For 6 crystals of space group I4_1/amd, the c-axis Drude plasma energy and lattice parameter a were calculated with PBE, using Quantum ESPRESSO 7.5, and are given in the following table.

| crystal | c-axis Drude plasma energy (eV) | a (Å) |
|---|---|---|
| Sn | 8.18 | 5.93 |
| NbAl | 5.23 | 3.94 |
| Si | 10.74 | 4.81 |
| Al | 13.19 | 5.28 |
| TiAl | 3.00 | 3.86 |
| AlSb | 7.10 | 4.09 |

The lattice parameter a and the c-axis Drude plasma energy tend to rise together across the table. A counterexample is provided by Sn and Si. The lattice parameter a is 5.93 Å for Sn and 4.81 Å for Si, so that of Sn is larger. The c-axis Drude plasma energy is 8.18 eV for Sn and 10.74 eV for Si, so that of Sn is lower.